## Young's modulus, formation energy and maximum zone-centre phonon frequency without LO shift of crystals of space group F-43m

For 13 crystals of space group F-43m, the table gives the Young's modulus, formation energy and maximum zone-centre phonon frequency without LO shift as obtained from PET-OMat-S calculations carried out with UPET.

```
crystal     Young's modulus (GPa)  formation energy (eV/atom)  max. phonon at Γ, no LO shift (cm⁻¹)
TaW2Mo                        279                      −0.107                                   221
TiCu4Mo                       147                       0.131                                   356
Ta4FeS8                        65                      −0.899                                   409
LaGdPd4                        92                      −0.804                                   232
BaTiCuH6                       38                      −0.036                                  1277
AlCoAgIr                       78                      −0.003                                   261
CaMgSc4Se8                     39                      −1.636                                   276
AlCoCuIr                      176                      −0.269                                   318
TiNbCo4                       267                      −0.237                                   360
Hf5SnN8                       224                      −1.418                                   771
ScAlCdAg                       65                      −0.219                                   242
TiPd5                         148                      −0.167                                   346
YMgAuSn                        41                      −0.629                                   180
```

For these crystals, the Young's modulus and the formation energy appear to be unrelated. The Young's modulus ranges from 38 GPa for BaTiCuH6 to 279 GPa for TaW2Mo.